In this section we look at 12 films that contain phosphorus, whose mean nearest-neighbour distance and surface energy were calculated with PET-OMAD-S in UPET 0.3.1 and are given in the table below.

```
crystal         crystal structure    film  mean nearest-neighbour distance (Å)  surface energy (J/m²)
BP(10-10)                wurtzite  16.5 Å                                 1.92                    1.7
AlGaPN(010)                    Cm   3.5 Å                                 1.93                    0.7
Al3PN2(110)                Cmc2_1  10.1 Å                                 1.95                    1.4
Ga2PN(11-20)                 P3m1   5.3 Å                                 2.00                    0.7
MoP2(010)                  Cmc2_1   5.6 Å                                 2.27                    1.4
HfCu2P2(0001)               P-3m1  12.1 Å                                 2.32                    0.8
GaInP2(100)                Pmn2_1   4.0 Å                                 2.35                    0.6
Ga2InAs2P(100)               Imm2   4.1 Å                                 2.39                    0.6
MoP(11-20)              NiAs type  12.9 Å                                 2.40                    2.0
GaIn2P3(11-20)               P3m1   8.1 Å                                 2.43                    0.7
TaNbP2(010)                  Imm2  10.0 Å                                 2.47                    2.9
LaIrP(110)                 I4_1md   5.8 Å                                 2.50                    1.1
```

In the table, LaIrP(110) has the largest mean nearest-neighbour distance and BP(10-10) the smallest, with values of 2.50 Å and 1.92 Å respectively. In this table, the mean nearest-neighbour distance and the surface energy show no clear relation to each other. A similar mean nearest-neighbour distance does not guarantee a similar surface energy. For Ga2InAs2P(100) and MoP(11-20) the mean nearest-neighbour distance is 2.39 Å and 2.40 Å, but the surface energy is 0.6 J/m² and 2.0 J/m².